Calculated formation energy, density of states near the Fermi level and density for crystals of space group P4/nmm

I ran PBEsol calculations in VASP 6.6.1 on 9 crystals of space group P4/nmm, and the table below collects their formation energy, density of states near the Fermi level and density.

| crystal | formation energy (eV/atom) | DOS within 0.2 eV of the Fermi level (states/eV per atom) | density (g/cm³) |
|---|---|---|---|
| Nb2Cu3 | 0.0629 | 0.820 | 8.99 |
| InAuSn | -0.2081 | 0.389 | 9.92 |
| Ta2Se | -0.4748 | 0.581 | 13.17 |
| CaScSi | -0.5290 | 1.156 | 2.60 |
| TiPtSiP | -0.5885 | 0.473 | 8.61 |
| HfTiSi | -0.7892 | 0.798 | 8.42 |
| CaGaN | -0.8208 | 0.146 | 4.40 |
| La2BiN | -1.3283 | 0.143 | 7.77 |
| LuS2 | -1.6837 | 0.139 | 7.33 |

Where the formation energy is higher, the density of states near the Fermi level is usually higher too. Compare InAuSn with HfTiSi: InAuSn has the higher formation energy (-0.2081 eV/atom versus -0.7892 eV/atom), but a density of states near the Fermi level (0.389 states/eV per atom) that is lower than that of HfTiSi (0.798 states/eV per atom).